### Films with (110) faces: computed mean nearest-neighbour distance, ionisation energy, electron affinity and minimum direct gap

The table summarizes the mean nearest-neighbour distance, ionisation energy, electron affinity and minimum direct gap computed for 13 films with (110) faces, using the r2SCAN method as implemented in VASP.

| crystal | crystal structure | film | mean nearest-neighbour distance (Å) | ionisation energy (eV) | electron affinity (eV) | minimum direct gap (eV) |
|---|---|---|---|---|---|---|
| CaSe(110) | rock salt | 6.2 Å | 2.9214 | 4.15 | 2.561 | 1.59 |
| Cs2IBr(110) | P4/mmm | 12.4 Å | 3.7598 | 5.33 | 0.978 | 4.36 |
| InN(110) | zinc blende | 3.5 Å | 2.0505 | 5.55 | 4.201 | 1.35 |
| GaP(110) | zinc blende | 11.5 Å | 2.3367 | 5.55 | 4.164 | 2.06 |
| Hg3TeSe2(110) | – | 7 Å, Se at the surface | 2.7067 | 5.60 | 4.938 | 0.66 |
| AlAs(110) | zinc blende | 14.1 Å | 2.4397 | 5.61 | 4.399 | 1.71 |
| TlI(110) | CsCl type | 11.9 Å | 3.5252 | 5.75 | 3.540 | 2.47 |
| ZnSe(110) | zinc blende | 10.0 Å | 2.4117 | 5.95 | 3.630 | 2.32 |
| AlP(110) | zinc blende | 17.4 Å | 2.3484 | 5.96 | 4.445 | 1.85 |
| CdSe(110) | zinc blende | 4.4 Å | 2.5801 | 5.99 | 3.716 | 2.27 |
| ZnO(110) | zinc blende | 9.7 Å | 1.9268 | 6.09 | 4.560 | 1.53 |
| SiO2(110) | C222_1 | 13.2 Å | 1.5810 | 6.58 | 4.228 | 2.35 |
| HfO2(110) | I4_1/amd | 5.6 Å | 1.9474 | 6.99 | 2.534 | 4.46 |

- Crystals with a larger minimum direct gap tend to show a smaller electron affinity.
- An exception is provided by SiO2(110) and CaSe(110): SiO2(110) has the larger minimum direct gap (2.35 eV against 1.59 eV), yet its electron affinity is larger (4.228 eV against 2.561 eV).
- The upper end of the minimum direct gap range is occupied by HfO2(110) (4.46 eV) and the lower end by Hg3TeSe2(110) (0.66 eV).